## The Young's modulus, maximum zone-centre phonon frequency without LO shift and formation energy of crystals that contain niobium

The table lists the Young's modulus, maximum zone-centre phonon frequency without LO shift and formation energy of 10 crystals that contain niobium, calculated with PET-OMat-S in UPET 0.3.1.

```
crystal,Young's modulus (GPa),"max. phonon at Γ, no LO shift (cm⁻¹)",formation energy (eV/atom)
TaNbAgMo3 (Cmm2),103.7,228.1,0.1187
TaNbCo4 (F-43m),290.8,356.8,-0.1894
Ta3NbNi8 (P3m1),206.8,380.1,-0.2209
TaNbW2Si5 (Cm),282.4,443.2,-0.2636
Nb2SnC (P6_3/mmc),213.9,601.4,-0.4646
NbAl2Ru3 (Cmmm),268.4,328.8,-0.6069
Nb4WCN4 (P3m1),479.9,691.2,-0.8199
HfNbCN (I4_1md),386.3,609.2,-1.1218
Zr2NbCN2 (Immm),368.0,604.5,-1.3224
HfTi3NbN5 (I4mm),356.7,601.8,-1.6060
```

The maximum zone-centre phonon frequency without LO shift mostly follows the Young's modulus: crystals with a higher Young's modulus generally show a higher maximum zone-centre phonon frequency without LO shift. The trend does not hold for TaNbCo4 and Nb2SnC. Although TaNbCo4 has the higher Young's modulus, 290.8 GPa compared with 213.9 GPa, its maximum zone-centre phonon frequency without LO shift of 356.8 cm⁻¹ is lower than that of Nb2SnC, 601.4 cm⁻¹. Likewise, the tendency does not hold for NbAl2Ru3 and Ta3NbNi8. NbAl2Ru3 has the higher Young's modulus of the two (268.4 GPa, while Ta3NbNi8 has 206.8 GPa), and yet its maximum zone-centre phonon frequency without LO shift (328.8 cm⁻¹) is lower than that of Ta3NbNi8 (380.1 cm⁻¹). No crystal in the table has a maximum zone-centre phonon frequency without LO shift above that of Nb4WCN4, which is 691.2 cm⁻¹, and none has one below that of TaNbAgMo3, which is 228.1 cm⁻¹.

Whether every crystal here can be made is not something these calculations answer, and some exist only on paper.